**Minimum optical phonon frequency and minimum direct gap of crystals that contain gold**

Unnamed-code calculations at the r2SCAN+D3(BJ) level were carried out for 8 crystals that contain gold, and the resulting minimum optical phonon frequency and minimum direct gap are tabulated below. No calculation is required for the mean atomic mass, which is determined by the formula.

```
crystal,structure,min. optical phonon at Γ (cm⁻¹),minimum direct gap (eV),mean atomic mass (u)
Au5HI4,I4/mmm,-652.4,0.3,149.35
Au5HBr4,I4/mmm,-489.4,0.1,130.55
Au5HCl4,I4/mmm,-476.1,0.2,112.77
CuAu2PS4,I-4,-33.0,0.8,77.09
AuBr,I4_1/amd,15.4,2.1,138.44
ScGaAu2S4,P-3m1,20.4,1.3,79.61
Au2C2SN2O,Pm,40.9,2.2,61.75
ScAuO2,R-3m,112.5,2.2,68.48
```

Of all entries, the minimum optical phonon frequency is highest for ScAuO2 (112.5 cm⁻¹) and lowest for Au5HI4 (-652.4 cm⁻¹). Where the minimum direct gap is larger, the minimum optical phonon frequency is, as a rule, higher too. Against this trend, the minimum optical phonon frequency of Au5HI4 (-652.4 cm⁻¹) is lower than that of Au5HBr4 (-489.4 cm⁻¹), even though the minimum direct gap of Au5HI4 (0.3 eV) is larger than that of Au5HBr4 (0.1 eV). In the series Au5HCl4 -476.1 cm⁻¹, Au5HBr4 -489.4 cm⁻¹, Au5HI4 -652.4 cm⁻¹, a single element is replaced by the next one down its group, and the minimum optical phonon frequency falls at each step. When the 3 crystals that contain hydrogen are taken separately, their mean minimum optical phonon frequency is -539.3 cm⁻¹, against 31.2 cm⁻¹ for all others. In the table of phonon frequencies, a negative value is used to denote an imaginary frequency, and such a frequency indicates that the structure is not stable in this form.